Calculated Fermi velocity and density of states near the Fermi level for crystals that contain copper

I ran 9 crystals that contain copper through SIESTA at the PBE level. The table gives their Fermi velocity and density of states near the Fermi level. The structures were relaxed first, with PBEsol. These calculations used them as they were. The mean atomic mass is not a result of the runs. It comes from the formula.

| crystal | structure | mean atomic mass (u) | mean Fermi velocity (×10⁵ m/s) | DOS within 0.2 eV of the Fermi level (states/eV per atom) |
|---|---|---|---|---|
| Al2CuRu | P4/mmm | 54.64 | 6.6 | 0.30 |
| MnCu3 | Cmmm | 61.39 | 4.5 | 0.45 |
| ZrCu | P4/nmm | 77.39 | 4.7 | 0.59 |
| FeCu | R-3m | 59.70 | 3.9 | 0.81 |
| AlCuRh | P3m1 | 64.48 | 5.5 | 0.46 |
| TiAlCu2 | P4mm | 50.49 | 3.7 | 0.63 |
| TiCu2Au | P4/mmm | 92.98 | 2.6 | 0.77 |
| CoCuTeSe | R3m | 82.26 | 3.6 | 0.68 |
| TiVMnCu | P4mm | 54.32 | 2.2 | 1.06 |

For density of states near the Fermi level, TiVMnCu is at the top with 1.06 states/eV per atom. Al2CuRu is at the bottom with 0.30 states/eV per atom. Crystals with a higher Fermi velocity mostly have a lower density of states near the Fermi level. It's a tendency, not a rule. FeCu and CoCuTeSe go against this. FeCu has the higher Fermi velocity of the two (3.9 ×10⁵ m/s against 3.6 ×10⁵ m/s), but its density of states near the Fermi level is higher: 0.81 states/eV per atom against 0.68 states/eV per atom. Of these crystals, 3 contain titanium. Their mean density of states near the Fermi level is 0.82 states/eV per atom, against 0.55 states/eV per atom for the rest.